Density and volume per atom in a set of crystals that contain oxygen

The table lists 8 crystals that contain oxygen with their density and volume per atom, calculated with PBE in the unnamed plane-wave code. Only the mean atomic mass is taken from the formula. The other values are calculated.

```
crystal   structure  density (g/cm³)  volume per atom (Å³)  mean atomic mass (u)
MgBe2SO2     P4/mmm              2.3                 13.07                    18
SrTiO3         Cmmm              5.0                 12.30                    37
TiSn3O8       P-4m2              5.4                 13.61                    44
HfO2       P4_2/nmc             10.2                 11.40                    70
Al2W2O       P4/mmm              7.4                 19.75                    88
TaNbO         I-4m2              9.0                 17.76                    97
In6O          P-62m              6.5                 25.76                   101
Te4O          P-43m              7.1                 24.73                   105
```

The volume per atom ranges from 11.40 Å³ for HfO2 to 25.76 Å³ for In6O. A larger volume per atom tends to go with a higher mean atomic mass in this table. For MgBe2SO2 and HfO2, the volume per atom is 13.07 Å³ and 11.40 Å³, and the mean atomic mass is 18 u and 70 u. Here the crystal with the larger volume per atom has the lower mean atomic mass, against the tendency.